The values of density, formation energy and mean nearest-neighbour distance shown here for 9 crystals that contain titanium were obtained from calculations with r2SCAN, run in the unnamed code.

| crystal | structure | density (g/cm³) | formation energy (eV/atom) | mean nearest-neighbour distance (Å) |
|---|---|---|---|---|
| TiSiS4 | I4_1/amd | 2.924 | -0.93 | 2.182 |
| ZrTi6MoS16 | Immm | 3.426 | -1.32 | 2.377 |
| HfTi2VSi8 | Cm | 5.301 | -0.46 | 2.487 |
| Ti2TaAl5 | P4/mmm | 5.366 | -0.40 | 2.773 |
| Zr2TiC3 | P-3m1 | 6.086 | -1.00 | 2.282 |
| Ba2TiSnO6 | Fm-3m | 6.656 | -2.94 | 2.171 |
| HfTi2Te3 | P-62c | 8.217 | -0.72 | 2.821 |
| ZrTi2TaN4 | C2/m | 8.440 | -1.70 | 2.131 |
| TiTa2Al | P4/mmm | 10.703 | -0.07 | 2.811 |

There is a general tendency for a larger mean nearest-neighbour distance to go with a higher formation energy. A departure from this pattern is seen for ZrTi6MoS16 and TiSiS4. Their mean nearest-neighbour distances are 2.377 Å and 2.182 Å, so ZrTi6MoS16 has the larger mean nearest-neighbour distance, but the formation energies are -1.32 eV/atom and -0.93 eV/atom, so the formation energy of ZrTi6MoS16 is lower. In formation energy, the table spans from Ba2TiSnO6, at -2.94 eV/atom, up to TiTa2Al, at -0.07 eV/atom.